### Change in volume per atom and distance to the site's neighbours of point defects in crystals that contain oxygen

This table gives calculated change in volume per atom and distance to the site's neighbours for 13 point defects in crystals that contain oxygen. The calculations used r2SCAN and were run in the unnamed code.

```
crystal	crystal structure	defect	change in volume (%)	mean distance to neighbours (Å)
SiGe3O8	C2/m	Sb-doped, cell of 48 atoms	4.3	1.99
SrHfO3	Pnma	Sc-doped, cell of 40 atoms	0.1	2.10
MgGa2O4	Imma	Sn-doped, cell of 56 atoms	2.0	2.04
MgTi2O5	Cmcm	Cu-doped, cell of 48 atoms	0.1	2.11
CaRuO3	Pnma	S-doped, cell of 40 atoms	2.7	2.20
Sr3SiO	Pnma	P-doped, cell of 40 atoms	4.6	2.80
La2O3	P-3m1	Ti-doped, cell of 45 atoms	-0.5	2.54
YAl3B4O12	R32	Ge-doped, cell of 40 atoms	2.7	1.74
Mg2ZnO3	P-3m1	Na-doped, cell of 24 atoms	1.5	2.23
Li2AlGaO4	C222_1	Zn-doped, cell of 32 atoms	2.6	2.03
LiNbO3	R3c	12.5% K	3.9	2.49
WSnO5	Cm	In-doped, cell of 42 atoms	0.3	2.16
YGaO3	Pnma	Zn-doped, cell of 40 atoms	0.5	2.04
```

In this set, the change in volume per atom and the distance to the site's neighbours seem to vary independently of each other.